### Formation energy, density and mean nearest-neighbour distance calculated for crystals of space group P6/mmm

Using VASP 6.6.1 with PBE, we calculated the formation energy, density and mean nearest-neighbour distance of 20 crystals of space group P6/mmm. The table summarizes the values.

| crystal | formation energy (eV/atom) | density (g/cm³) | mean nearest-neighbour distance (Å) |
|---|---|---|---|
| LaIr3Si2 | -0.94 | 12.52 | 2.5993 |
| BaZrIr6Si4 | -0.63 | 12.28 | 2.5673 |
| Pb2Bi | 0.10 | 10.77 | 3.3327 |
| LuCo3B2 | -0.54 | 9.71 | 2.2066 |
| SrPd5 | -0.37 | 8.99 | 2.7915 |
| YNb6Sn6 | -0.32 | 8.06 | 2.9437 |
| TiFe6Ge6 | -0.22 | 7.74 | 2.5133 |
| Pd6MoSi6 | -0.26 | 7.68 | 2.4967 |
| SrLaCu10 | -0.11 | 7.36 | 2.6222 |
| LaZn3C2 | 0.64 | 7.08 | 2.4192 |
| SrScCu10 | -0.08 | 6.99 | 2.5684 |
| ZrFe6Si6 | -0.50 | 6.16 | 2.4154 |
| ScZn3C2 | 0.69 | 5.86 | 2.3356 |
| BaGa5 | -0.30 | 5.80 | 2.8941 |
| CaZn5 | -0.22 | 5.69 | 2.7109 |
| LiZn3B | 0.23 | 5.07 | 2.3356 |
| BaAsP | -0.67 | 4.92 | 2.8725 |
| BaP2 | -0.63 | 4.42 | 2.7937 |
| WS3 | -0.04 | 4.15 | 2.3456 |
| KAs4ClO6 | -1.35 | 3.44 | 2.0950 |

Of the crystals in the table, LaIr3Si2 has the highest density, at 12.52 g/cm³, and KAs4ClO6 has the lowest, at 3.44 g/cm³. Knowing the mean nearest-neighbour distance of a crystal in this table says little about its density. BaZrIr6Si4 and SrScCu10 have nearly the same mean nearest-neighbour distance (2.5673 Å and 2.5684 Å), yet their values of density differ clearly: 12.28 g/cm³ and 6.99 g/cm³.